**Crystals that contain silicon: volume per atom and Debye temperature**

Calculations with MACE-MPA-0 in MACE gave volume per atom and Debye temperature for 21 crystals that contain silicon. The results are listed below.

| crystal | structure | volume per atom (Å³) | elastic Debye temperature (K) |
|---|---|---|---|
| MgCdSi4Sn2O12 | C2 | 12.7 | 443.07 |
| HfSi3Ge2N8 | Pm | 12.2 | 488.70 |
| Ba5Si3 | I4/mcm | 37.0 | 168.41 |
| Co3RuSi8 | C2/m | 13.5 | 377.40 |
| VPtSi | half-Heusler | 16.1 | 280.36 |
| Ni3RuSi2Ge2 | Pm | 13.3 | 431.03 |
| SiSn2Pb | P2_1/m | 33.0 | 129.24 |
| FeCoRuSi | F-43m | 12.2 | 500.95 |
| Pt6Si3Ge | C2/m | 15.6 | 273.61 |
| CrSi2 | P6_422 | 11.9 | 757.84 |
| NiPtSiGe | P2_1/m | 14.6 | 324.19 |
| SiGe2Pb | Pmm2 | 26.5 | 202.43 |
| CoNi2Ru2Si10 | Imm2 | 14.1 | 329.03 |
| YAlSi2O7 | C2 | 11.3 | 647.29 |
| Ta3Si4Ge2 | C2 | 15.0 | 507.47 |
| NiPdSi2 | P2_1/m | 13.4 | 436.77 |
| Ni2Pt2Si3Ge | Pm | 14.2 | 360.77 |
| HgSiAsN | P3m1 | 19.3 | 199.83 |
| ZrHfCo4Si4 | C2/m | 13.5 | 507.94 |
| V2CoNiSi8 | C2/m | 14.0 | 507.47 |
| CdSiGeSnO7 | P1 | 12.9 | 455.50 |

A larger volume per atom mostly goes with a lower Debye temperature. Compare Ta3Si4Ge2 and Ni3RuSi2Ge2. For Ta3Si4Ge2, the volume per atom is 15.0 Å³, for Ni3RuSi2Ge2 it is 13.3 Å³. So the volume per atom of Ta3Si4Ge2 is larger. But the Debye temperature of Ta3Si4Ge2, 507.47 K, is higher than that of Ni3RuSi2Ge2, 431.03 K. ZrHfCo4Si4 and MgCdSi4Sn2O12 likewise do not follow the tendency. For ZrHfCo4Si4, the volume per atom is 13.5 Å³. For MgCdSi4Sn2O12, it is 12.7 Å³. The Debye temperature is 507.94 K for ZrHfCo4Si4 and 443.07 K for MgCdSi4Sn2O12. So ZrHfCo4Si4 has the larger volume per atom, but its Debye temperature is higher. The Debye temperature is highest for CrSi2 (757.84 K) and lowest for SiSn2Pb (129.24 K).